Using PET-OMat-S as implemented in UPET 0.3.1, we computed the minimum optical phonon frequency and maximum zone-centre phonon frequency without LO shift of 11 crystals that contain niobium. The table below summarizes these values.

| crystal | structure | min. optical phonon at Γ (cm⁻¹) | max. phonon at Γ, no LO shift (cm⁻¹) |
|---|---|---|---|
| ScNbCd2O6 | P4/mmm | -224 | 751 |
| Ta2NbC3 | P-6 | 111 | 747 |
| Ta2NbN3 | P-62c | 156 | 664 |
| HfNb5Ge3C3 | P3m1 | -66 | 651 |
| NbCrSiC | R3m | 120 | 640 |
| TaNbMo2C2 | P3m1 | 62 | 633 |
| HfNbSiC | R3m | 131 | 608 |
| Nb5S4 | I4/m | 134 | 361 |
| NbBiTe5 | Pm | -84 | 277 |
| Hf2Nb | P-3m1 | -68 | 189 |
| ZrNbAu2 | Amm2 | 65 | 173 |

No clear connection between the maximum zone-centre phonon frequency without LO shift and the minimum optical phonon frequency emerges from these values.

In the phonon table, negative frequencies stand for imaginary modes, which indicate that the structure is not stable in this form.